**Crystals that contain iridium: densities of states near the Fermi level**

The table lists the densities of states near the Fermi level of 15 crystals that contain iridium, as calculated with LDA in GPAW. The geometries used here had been relaxed with PBE. The column of mean atomic masses is taken from the formulas and does not stem from the calculations.

| crystal | structure | DOS within 0.2 eV of the Fermi level (states/eV per atom) | mean atomic mass (u) |
|---|---|---|---|
| Co3Ir2Ru | P3m1 | 1.103 | 110 |
| AlCuIr | Fmmm | 0.495 | 94 |
| IrRuSi2 | Pmn2_1 | 0.336 | 87 |
| Co3Ir | Pmm2 | 1.239 | 92 |
| TaIrO4 | Cmmm | 0.267 | 73 |
| Ni3IrSi2 | P-3m1 | 0.402 | 71 |
| ZrHfIr6B | P4mm | 0.405 | 159 |
| Sr2IrO4 | I4/mmm | 0.549 | 62 |
| Y4MgScIr2 | R-3m | 0.872 | 101 |
| Ir3Te5Se | Cm | 0.205 | 144 |
| PtIrSi2 | Pmn2_1 | 0.137 | 111 |
| InIr | CsCl type | 0.657 | 154 |
| IrRuSi4 | R-3m | 0.555 | 68 |
| TiIrO4 | Cmmm | 0.373 | 51 |
| CoIrSi2 | Pmn2_1 | 0.417 | 77 |

The density of states near the Fermi level ranges from 0.137 states/eV per atom for PtIrSi2 to 1.239 states/eV per atom for Co3Ir. Within this set of crystals, the density of states near the Fermi level shows no evident dependence on the mean atomic mass. When the 3 crystals that contain cobalt are taken separately, their mean density of states near the Fermi level is 0.920 states/eV per atom, against 0.438 states/eV per atom for all others.